**Change in volume per atom, density of states near the Fermi level and distance to the site's neighbours of point defects in crystals that contain silver**

This entry collects change in volume per atom, density of states near the Fermi level and distance to the site's neighbours of 10 point defects in crystals that contain silver. We calculated everything with PBEsol, using VASP 6.6.1.

```json
[
  {"crystal": "AgO", "crystal structure": "P4_2/mmc", "defect": "12.5% N", "change in volume (%)": -1.06, "DOS within 0.4 eV of the Fermi level (states/eV per atom)": 0.438, "mean distance to neighbours (Å)": 2.082},
  {"crystal": "Al2CoAg", "crystal structure": "P4/mmm", "defect": "25% Ni, −3% biaxial strain in the (001) plane", "change in volume (%)": 0.48, "DOS within 0.4 eV of the Fermi level (states/eV per atom)": 0.419, "mean distance to neighbours (Å)": 2.445},
  {"crystal": "AgIrSi2", "crystal structure": "Pmn2_1", "defect": "25% Co", "change in volume (%)": -2.28, "DOS within 0.4 eV of the Fermi level (states/eV per atom)": 0.371, "mean distance to neighbours (Å)": 2.602},
  {"crystal": "BaAg5", "crystal structure": "P6/mmm", "defect": "6.67% Zn, −0.8% biaxial strain in the (0001) plane", "change in volume (%)": -1.18, "DOS within 0.4 eV of the Fermi level (states/eV per atom)": 0.439, "mean distance to neighbours (Å)": 2.761},
  {"crystal": "AlCoAg", "crystal structure": "P3m1", "defect": "Li-doped, cell of 27 atoms", "change in volume (%)": -0.76, "DOS within 0.4 eV of the Fermi level (states/eV per atom)": 0.763, "mean distance to neighbours (Å)": 2.769},
  {"crystal": "Li3Ag", "crystal structure": "P6_3/mmc", "defect": "25% Pd", "change in volume (%)": -3.14, "DOS within 0.4 eV of the Fermi level (states/eV per atom)": 0.353, "mean distance to neighbours (Å)": 2.772},
  {"crystal": "Ag3Au", "crystal structure": "P-6m2", "defect": "11.1% Pt", "change in volume (%)": -0.31, "DOS within 0.4 eV of the Fermi level (states/eV per atom)": 0.306, "mean distance to neighbours (Å)": 2.860},
  {"crystal": "In2Cu3Ag3", "crystal structure": "Pmm2", "defect": "12.5% Mg", "change in volume (%)": -1.92, "DOS within 0.4 eV of the Fermi level (states/eV per atom)": 0.294, "mean distance to neighbours (Å)": 2.887},
  {"crystal": "MgZnAg6", "crystal structure": "P4/mmm", "defect": "Cd-doped, cell of 32 atoms", "change in volume (%)": 0.31, "DOS within 0.4 eV of the Fermi level (states/eV per atom)": 0.280, "mean distance to neighbours (Å)": 2.894},
  {"crystal": "Mg3InAg4", "crystal structure": "R-3m", "defect": "Cu-doped, cell of 32 atoms", "change in volume (%)": -0.80, "DOS within 0.4 eV of the Fermi level (states/eV per atom)": 0.261, "mean distance to neighbours (Å)": 3.002}
]
```

Roughly speaking, distance to the site's neighbours runs against density of states near the Fermi level: a higher density of states near the Fermi level mostly goes with a smaller distance to the site's neighbours. Compare Li-doped AlCoAg with Al2CoAg with 25% Ni: density of states near the Fermi level is 0.763 states/eV per atom and 0.419 states/eV per atom, distance to the site's neighbours is 2.769 Å and 2.445 Å. So Li-doped AlCoAg has the higher density of states near the Fermi level but the larger distance to the site's neighbours.